Calculations with PBEsol in the unnamed plane-wave code supplied the formation energy, density and mean nearest-neighbour distance shown here for 15 crystals that contain germanium. Unlike the other columns, the mean atomic mass comes directly from the formula, not from calculation.

| crystal | structure | mean atomic mass (u) | formation energy (eV/atom) | density (g/cm³) | mean nearest-neighbour distance (Å) |
|---|---|---|---|---|---|
| Si2Ge2SnC | Cm | 55.36 | 0.345 | 4.82 | 2.215 |
| Ti2GeSnO8 | Pmmm | 34.59 | -2.391 | 5.42 | 1.946 |
| ScGe2Sb3Te4Se4 | Cm | 98.70 | -0.286 | 5.87 | 2.726 |
| Ru2Ge3SnO9 | P4/mmm | 45.52 | -0.781 | 6.33 | 2.089 |
| Ta2GeSn | P-6m2 | 138.31 | 1.232 | 8.68 | 2.589 |
| CoRuSiGe | P2_1 | 65.18 | -0.450 | 8.62 | 2.343 |
| SiGe2Pb | Ima2 | 95.14 | 0.234 | 6.08 | 2.488 |
| Si3GeSn | R3m | 55.12 | 0.108 | 3.95 | 2.430 |
| WSiGe | C2/m | 94.85 | -0.226 | 11.15 | 2.609 |
| Si5GeSn2C2 | Imm2 | 47.45 | 0.477 | 4.32 | 2.188 |
| TaWSi2Ge2 | Amm2 | 94.37 | -0.297 | 10.73 | 2.668 |
| ScGeBiTe4 | Cccm | 119.57 | -0.422 | 6.54 | 2.921 |
| ZnCu2GeTe3Se | P1 | 90.86 | -0.180 | 5.99 | 2.455 |
| Ge2Sb | P2 | 89.01 | 0.182 | 6.85 | 2.743 |
| Zr3TiNi4Ge4 | P-43m | 70.57 | -0.809 | 7.33 | 2.478 |

As a rule, though not always, the entries with a higher mean atomic mass also show a larger mean nearest-neighbour distance. For Ta2GeSn (mean atomic mass 138.31 u, mean nearest-neighbour distance 2.589 Å) and Ge2Sb (mean atomic mass 89.01 u, mean nearest-neighbour distance 2.743 Å), the tendency fails: the higher mean atomic mass belongs to Ta2GeSn, yet its mean nearest-neighbour distance is smaller.